### Computed formation energy, maximum zone-centre phonon frequency without LO shift and volume per atom for crystals that contain silicon

The formation energy, maximum zone-centre phonon frequency without LO shift and volume per atom in this table came from SevenNet-0 calculations run in SevenNet, one for each of the 8 crystals that contain silicon.

| crystal | structure | formation energy (eV/atom) | max. phonon at Γ, no LO shift (cm⁻¹) | volume per atom (Å³) |
|---|---|---|---|---|
| SiSn2CO8 | P3m1 | -1.5045 | 1170.5 | 20.76 |
| CoRuSiGe | Pmn2_1 | -0.4180 | 340.4 | 13.48 |
| Si2GePbO8 | C2/m | -1.8031 | 833.9 | 9.94 |
| SiGeO4 | I-4m2 | -2.0645 | 863.5 | 9.79 |
| Ni4Si3Ge | R3 | -0.3862 | 344.0 | 11.81 |
| ZrVRuSi2 | I-4m2 | -0.7158 | 522.5 | 15.33 |
| Al2SiGeO7 | Cm | -2.5751 | 1082.1 | 10.77 |
| CdSi2SnO6 | C2/c | -2.1511 | 967.7 | 13.30 |

Crystals whose maximum zone-centre phonon frequency without LO shift was higher usually had a formation energy that was lower, with some exceptions. SiSn2CO8 and SiGeO4 were among the cases that broke the trend. With 1170.5 cm⁻¹, SiSn2CO8 had a maximum zone-centre phonon frequency without LO shift that was higher than the 863.5 cm⁻¹ of SiGeO4, and still its formation energy of -1.5045 eV/atom was higher than the -2.0645 eV/atom of SiGeO4. Looking down the maximum zone-centre phonon frequency without LO shift column, SiSn2CO8 came out on top with 1170.5 cm⁻¹, while CoRuSiGe was at the other end with 340.4 cm⁻¹. The 5 crystals that contain oxygen had a mean maximum zone-centre phonon frequency without LO shift of 983.5 cm⁻¹, compared with 402.3 cm⁻¹ for the others.